## Work function, density of states near the Fermi level, surface energy and mean nearest-neighbour distance of films with (11-20) faces

VASP was used with PBEsol to calculate work function, density of states near the Fermi level, surface energy and mean nearest-neighbour distance. The calculations cover 13 films with (11-20) faces. The table below gives the results.

```
crystal           crystal structure   film  work function (eV)  DOS within 0.2 eV of the Fermi level (states/eV per atom)  surface energy (J/m²)  mean nearest-neighbour distance (Å)
NbSi3C4(11-20)                 P3m1  4.7 Å                 4.6                                                      0.244                   2.39                                1.850
TiAlN2(11-20)                  P3m1  7.9 Å                 3.2                                                      0.414                   1.79                                1.872
TaMoN2(11-20)                  P3m1  9.2 Å                 3.9                                                      0.383                   1.31                                1.978
TiVCN(11-20)                    R3m  4.4 Å                 4.0                                                      0.527                   3.22                                1.988
HfTiN2(11-20)                 P-6m2  9.1 Å                 3.9                                                      0.587                   2.94                                2.079
TaMoC2(11-20)                 P-6m2  7.4 Å                 4.2                                                      0.610                   3.31                                2.101
HfNbCN(11-20)                  P3m1  9.3 Å                 3.9                                                      0.536                   3.41                                2.138
SrMn2P2(11-20)                P-3m1  5.7 Å                 3.2                                                      0.660                   1.16                                2.373
NiCuTeSe(11-20)                 R3m  5.5 Å                 4.6                                                      0.576                   0.74                                2.411
Pt2Te2SeS(11-20)               P3m1  7.8 Å                 5.1                                                      0.597                   1.01                                2.468
LuScPCl(11-20)                  R3m  5.7 Å                 3.1                                                      0.654                   1.14                                2.583
Al5Ag2(11-20)                  R-3m  7.2 Å                 4.1                                                      0.348                   1.11                                2.718
BaLu2Zr(11-20)                P-6m2  6.9 Å                 2.6                                                      1.437                   0.74                                3.199
```

Crystals with a larger mean nearest-neighbour distance mostly have a lower surface energy. The tendency does not hold for every pair. For HfNbCN(11-20), the mean nearest-neighbour distance is larger than for TiAlN2(11-20) (2.138 Å and 1.872 Å), but the surface energy is higher (3.41 J/m² and 1.79 J/m²).

The 4 crystals that contain carbon have a mean surface energy of 3.08 J/m². The other crystals have a mean surface energy of 1.33 J/m². TaMoN2(11-20) and TiVCN(11-20) have nearly the same mean nearest-neighbour distance, 1.978 Å and 1.988 Å. Their surface energy differs clearly, with 1.31 J/m² for TaMoN2(11-20) and 3.22 J/m² for TiVCN(11-20).